### Crystals that contain silicon: density and volume per atom

We calculated the density and volume per atom of 11 crystals that contain silicon with PBE in VASP, and the results are listed below. The mean atomic mass is included for reference and follows from the formula alone.

| crystal | structure | density (g/cm³) | mean atomic mass (u) | volume per atom (Å³) |
|---|---|---|---|---|
| HfRhSi | P-62m | 10.825 | 103.2 | 15.82 |
| LaPtSi3 | I4mm | 7.500 | 83.6 | 18.52 |
| HfSi2Ge3 | P3m1 | 5.204 | 75.4 | 24.07 |
| La3ScSi4Ge4 | C222 | 5.444 | 72.0 | 21.98 |
| HfVCo2Si2 | Pmc2_1 | 8.416 | 67.2 | 13.27 |
| VW2Si6 | C2/m | 8.081 | 65.2 | 13.41 |
| Si6Ge5C | Cm | 3.824 | 45.3 | 19.67 |
| CoNiSi4 | I4_1/amd | 4.905 | 38.3 | 12.98 |
| Si13Ge | R3m | 2.515 | 31.3 | 20.64 |
| Mg2SiGeN4 | Pc | 3.729 | 25.7 | 11.43 |
| Si11C5 | Pm | 2.658 | 23.1 | 14.41 |

The density ranges from 2.515 g/cm³ for Si13Ge up to 10.825 g/cm³ for HfRhSi. On the whole, crystals with a higher density also have a higher mean atomic mass, though not every pair follows this. Not every crystal fits, though. VW2Si6 has a higher density than HfSi2Ge3 (8.081 g/cm³ against 5.204 g/cm³), yet a lower mean atomic mass (65.2 u against 75.4 u). Although the atoms of HfSi2Ge3 are heavier than those of VW2Si6, HfSi2Ge3 is the less dense of the two. This is because each atom occupies more space, 24.07 Å³ compared with 13.41 Å³. Density is mean atomic mass over volume per atom, so the volume wins out here. Taking the 3 crystals that contain hafnium on their own, their density averages 8.148 g/cm³. For the remaining crystals the mean is 4.832 g/cm³.